**Density and lattice parameter a for crystals of space group P312**

The following values are calculated, not measured: density and lattice parameter a for 8 crystals of space group P312, obtained with PBEsol in GPAW.

| crystal | density (g/cm³) | a (Å) |
|---|---|---|
| TiTaAl10 | 4.3 | 4.97 |
| TaCrAl10 | 4.6 | 4.89 |
| TaMnAl10 | 4.6 | 4.88 |
| SrMoTeO6 | 5.1 | 5.38 |
| V6CN2 | 6.1 | 4.90 |
| Nb6CN2 | 8.3 | 5.29 |
| Ru6CN2 | 10.7 | 4.86 |
| Ta6CN2 | 15.7 | 5.30 |

At the upper end of the density values is Ta6CN2 with 15.7 g/cm³. At the lower end is TiTaAl10 with 4.3 g/cm³. The density does not follow the lattice parameter a in any recognisable pattern here. Nb6CN2 and Ta6CN2 have nearly the same lattice parameter a (5.29 Å and 5.30 Å), but clearly different densities (8.3 g/cm³ and 15.7 g/cm³).